In the table that follows, 13 crystals of space group P3m1 that contain sulfur are listed together with their band gaps, as calculated with revPBE in GPAW. Relaxation of the crystal structures had been carried out with PBEsol before the present calculations were made. No calculation enters the mean atomic mass, which is fixed by the formula of each crystal.

```
crystal	mean atomic mass (u)	band gap (eV)
MgZnHgS3	64.4	1.05
MgZn2S3	41.9	2.48
Zn3TeSeS	72.5	0.46
CdZnS2	60.5	1.51
ZnCdSeS	72.2	0.70
GaCuSO	45.3	0.00
ZnHgSeS	94.3	0.00
ZnHgS2	82.5	0.66
Hg2SeS	128.1	0.00
MgZn2HgS4	60.5	1.22
Mg3TeSeS	51.9	1.59
Hg3TeSeS	140.1	0.00
MgZn2CdS4	49.5	1.83
```

A mean band gap of 1.63 eV is obtained for the 5 crystals that contain magnesium, as compared with 0.42 eV for the others. In general, a higher mean atomic mass is accompanied by a smaller band gap, although the relation is not strict. An exception is provided by MgZnHgS3 and GaCuSO. The mean atomic mass is higher for MgZnHgS3, at 64.4 u compared with 45.3 u, yet the band gap of MgZnHgS3 is larger, at 1.05 eV compared with 0.00 eV. Whether each of these crystals can actually be made is not established by such calculations. Some are known only as computed structures.